**Table of volume per atom and formation energy for crystals of four elements**

Below are volume per atom and formation energy for 9 crystals of four elements. They come from calculations with PBE+U, carried out in VASP 6.6.1. The mean atomic mass is fixed by the formula and is not an output of the calculations.

<table>
<tr><th>crystal</th><th>mean atomic mass (u)</th><th>volume per atom (Å³)</th><th>formation energy (eV/atom)</th></tr>
<tr><td>BaCrInF7 (C2/c)</td><td>43.7</td><td>15.53</td><td>-3.26</td></tr>
<tr><td>VFeGeO4 (P2_12_12_1)</td><td>34.8</td><td>12.11</td><td>-1.99</td></tr>
<tr><td>SrVTlO4 (P2_12_12_1)</td><td>58.1</td><td>16.64</td><td>-2.52</td></tr>
<tr><td>EuDyNi2Pb (P4_2/mnm)</td><td>127.8</td><td>21.74</td><td>-0.30</td></tr>
<tr><td>TlCoRhF6 (P4_2nm)</td><td>53.4</td><td>15.33</td><td>-1.96</td></tr>
<tr><td>Sr2HoMn3O7 (Pmmm)</td><td>47.5</td><td>13.79</td><td>-2.67</td></tr>
<tr><td>Ba3CrPdO6 (C2/c)</td><td>60.6</td><td>16.06</td><td>-2.35</td></tr>
<tr><td>Pr2GdZn9Ni6 (P6/mmm)</td><td>76.6</td><td>16.17</td><td>-0.37</td></tr>
<tr><td>Ca2ScMnO5 (Ima2)</td><td>28.9</td><td>13.65</td><td>-3.05</td></tr>
</table>

Crystals with a higher formation energy tend to have a higher mean atomic mass as well, though not in every case. Compare VFeGeO4 and SrVTlO4: formation energy -1.99 eV/atom and -2.52 eV/atom, mean atomic mass 34.8 u and 58.1 u. Here the crystal with the higher formation energy has the lower mean atomic mass, against the trend. The highest formation energy in the table belongs to EuDyNi2Pb (-0.30 eV/atom), the lowest to BaCrInF7 (-3.26 eV/atom).